**Minimum optical phonon frequency and elastic constant C44 of crystals that contain copper**

We report here the minimum optical phonon frequency and elastic constant C44 of 9 crystals that contain copper, each calculated with PET-OMat-S in UPET 0.3.1.

| crystal | min. optical phonon at Γ (cm⁻¹) | C44 (GPa) |
|---|---|---|
| Al2CuIr (P4mm) | 124 | 97.6 |
| CoCu3N (R3m) | 100 | 7.9 |
| AlCu2Ag (F-43m) | 130 | 70.9 |
| CoCu2Ag3 (P4mm) | 65 | 50.0 |
| CaTiCuH6 (F-43m) | −281 | 25.7 |
| Co2NiCu3 (P-3m1) | 97 | 39.1 |
| Ni2CuSn (P-6m2) | 133 | 53.2 |
| Al6Cu2Pt (P-3m1) | 73 | 36.8 |
| LiGaCuAu (F-43m) | 101 | 48.6 |

Ni2CuSn shows the highest minimum optical phonon frequency in the set, 133 cm⁻¹, and CaTiCuH6 the lowest, −281 cm⁻¹. With few exceptions, the elastic constant C44 is higher where the minimum optical phonon frequency is higher. For CoCu3N and CoCu2Ag3, the trend does not hold: the minimum optical phonon frequency is 100 cm⁻¹ for CoCu3N and 65 cm⁻¹ for CoCu2Ag3, whereas the elastic constant C44 is 7.9 GPa and 50.0 GPa, respectively, so the elastic constant C44 of CoCu3N is lower. In the phonon frequencies listed in the table, negative values denote imaginary frequencies, which indicate that the structure is not stable in this form.